The following table holds the substitution energy, distance to the site's neighbours and change in volume per atom of 11 gold-doped crystals. Each value was obtained from an r2SCAN calculation in VASP.

| crystal | crystal structure | defect | substitution energy (eV) | mean distance to neighbours (Å) | change in volume (%) |
|---|---|---|---|---|---|
| Al2O3 | R-3c | Au-doped, cell of 40 atoms | 10.934 | 2.1329 | 3.38 |
| MgO | rock salt | Au-doped, cell of 32 atoms | 8.421 | 2.2638 | 3.83 |
| Bi2SeO2 | I4/mmm | Au-doped, cell of 25 atoms | 2.146 | 2.5494 | 6.15 |
| CoIrSi4 | P4/mmm | Au-doped, cell of 24 atoms | 2.042 | 2.5436 | 1.74 |
| MgZn6Te2Se5 | R3m | Au-doped, cell of 42 atoms | 1.567 | 2.6759 | 0.14 |
| AlPtMo6 | Pm-3 | Au-doped, cell of 32 atoms | 1.265 | 2.8089 | 0.32 |
| Pt | hcp | Au-doped, cell of 36 atoms | 0.298 | 2.8168 | 0.32 |
| Al3NiCu | P-3m1 | Au-doped, cell of 30 atoms | -0.168 | 2.6646 | 1.80 |
| In2Ag | I4/mcm | Au-doped, cell of 24 atoms | -0.498 | 2.9326 | -0.14 |
| Li2AgSn | F-43m | Au-doped, cell of 32 atoms | -0.676 | 2.8124 | -0.32 |
| ScAg | CsCl type | Au-doped, cell of 32 atoms | -1.279 | 2.9273 | -0.20 |

As a rule, a higher substitution energy goes with a smaller distance to the site's neighbours, though the rule need not hold for every pair. Au-doped AlPtMo6 and Au-doped Al3NiCu form an exception. The substitution energy of Au-doped AlPtMo6 (1.265 eV) is higher than that of Au-doped Al3NiCu (-0.168 eV). Even so, the distance to the site's neighbours of Au-doped AlPtMo6 (2.8089 Å) is larger than that of Au-doped Al3NiCu (2.6646 Å). The substitution energy is highest for Au-doped Al2O3 (10.934 eV). It is lowest for Au-doped ScAg (-1.279 eV).

All defects considered here carry no charge. Their energies are given for exchange of atoms with the pure elements.